**Overview of the maximum gap near the Fermi level and maximum atomic spin moment of point defects in crystals that contain aluminium**

Using VASP 6.6.1 with PBEsol, I obtained the maximum gap near the Fermi level and maximum atomic spin moment of 11 point defects in crystals that contain aluminium, listed in the table below.

```
crystal,crystal structure,defect,max. gap near the Fermi level (eV),max. spin moment of an atom (μB)
Al2GaN3,P-3m1,"N interstitial, cell of 25 atoms",2.374,0.20
GaAlP2,P3m1,"P vacancy (next to 3 Al and 1 Ga), cell of 35 atoms",0.773,0.14
Al2SeS,–,"4.17% Cd, sheet",1.411,0.09
AlN,wurtzite,5.56% C,3.335,0.28
ScZnAlO4,R3m,"Zn vacancy, cell of 27 atoms",3.540,0.37
AlGa3O6,Cm,4.17% N,2.044,0.42
AlGaO3,R32,"Hg-doped, cell of 40 atoms",2.676,0.18
AlPO4,I-4,"Pb-doped, −1% biaxial strain in the (001) plane, cell of 48 atoms",4.007,0.21
Y3Al2InN6,P31m,"N interstitial, cell of 37 atoms",0.563,0.31
AlFeBi2O6,R3,"Fe vacancy, cell of 39 atoms",0.231,3.11
MgAlGaO4,Imma,"Ga vacancy, cell of 27 atoms",3.539,0.37
```

The Fe vacancy in AlFeBi2O6 has the largest maximum atomic spin moment in the table, at 3.11 μB, while the smallest maximum atomic spin moment, 0.09 μB, belongs to Al2SeS with 4.17% Cd. In this table I see no clear relation between the maximum gap near the Fermi level and the maximum atomic spin moment.